# Calculated values of Poisson's ratio, lattice parameter a and maximum zone-centre phonon frequency without LO shift for crystals of space group P3m1 that contain sulfur

For 6 crystals of space group P3m1 that contain sulfur, the Poisson's ratio, lattice parameter a and maximum zone-centre phonon frequency without LO shift were calculated with PBEsol, using VASP. The results are collected in the following table.

```
crystal     Poisson's ratio  a (Å)  max. phonon at Γ, no LO shift (cm⁻¹)
Hg4Se3S               0.377   4.30                                246.21
Mg3Cd3Se5S            0.367   4.23                                358.63
Mg2HgTe2S             0.356   4.39                                285.33
MgZn2HgS4             0.352   3.91                                380.70
Be3Cd3SeS5            0.326   3.77                                634.50
MgCdSnS3              0.304   3.86                                289.24
```

In most cases, a crystal with a larger lattice parameter a than another had a lower maximum zone-centre phonon frequency without LO shift. One exception was Mg3Cd3Se5S: its lattice parameter a was larger than that of MgCdSnS3 (4.23 Å against 3.86 Å), yet its maximum zone-centre phonon frequency without LO shift, 358.63 cm⁻¹, was higher than the 289.24 cm⁻¹ of MgCdSnS3. The values of the maximum zone-centre phonon frequency without LO shift spanned the range between Hg4Se3S, with 246.21 cm⁻¹, and Be3Cd3SeS5, with 634.50 cm⁻¹.